I calculated the minimum direct gap, electron affinity, energy above the bulk and ionisation energy of 8 sheets that contain magnesium with rev-vdW-DF2. The program used was Quantum ESPRESSO 7.5. The results are collected in the table.

```json
[
  {"crystal": "Mg2H2O3", "form": "single layer", "minimum direct gap (eV)": 2.49, "electron affinity (eV)": 1.5, "energy above the bulk (J/m²)": 0.40, "ionisation energy (eV)": 3.98},
  {"crystal": "MgCl2", "form": "single layer", "minimum direct gap (eV)": 5.94, "electron affinity (eV)": 2.5, "energy above the bulk (J/m²)": 0.19, "ionisation energy (eV)": 8.40},
  {"crystal": "MgIn2Se4", "form": "single layer", "minimum direct gap (eV)": 0.71, "electron affinity (eV)": 4.8, "energy above the bulk (J/m²)": 0.24, "ionisation energy (eV)": 5.50},
  {"crystal": "MgH2O2", "form": "3 layers", "minimum direct gap (eV)": 3.01, "electron affinity (eV)": 1.6, "energy above the bulk (J/m²)": 0.49, "ionisation energy (eV)": 4.64},
  {"crystal": "MgSnO2", "form": "3 layers", "minimum direct gap (eV)": 1.92, "electron affinity (eV)": 3.9, "energy above the bulk (J/m²)": 0.42, "ionisation energy (eV)": 5.14},
  {"crystal": "MgSnP2S6", "form": "2 layers", "minimum direct gap (eV)": 2.23, "electron affinity (eV)": 4.1, "energy above the bulk (J/m²)": 0.26, "ionisation energy (eV)": 5.85},
  {"crystal": "MgSn2O3", "form": "2 layers", "minimum direct gap (eV)": 0.86, "electron affinity (eV)": 3.7, "energy above the bulk (J/m²)": 0.26, "ionisation energy (eV)": 4.38},
  {"crystal": "Mg2Al2Se5", "form": "2 layers", "minimum direct gap (eV)": 1.29, "electron affinity (eV)": 3.9, "energy above the bulk (J/m²)": 0.24, "ionisation energy (eV)": 5.19}
]
```

Most crystals with a larger electron affinity show a smaller minimum direct gap. This does not have to hold for every pair. One exception can be seen when MgSnP2S6 is compared with MgSn2O3. MgSnP2S6 has the larger electron affinity, 4.1 eV against 3.7 eV. But its minimum direct gap is larger, 2.23 eV against 0.86 eV. Among these crystals, the minimum direct gap is largest for MgCl2, with 5.94 eV. It is smallest for MgIn2Se4, with 0.71 eV.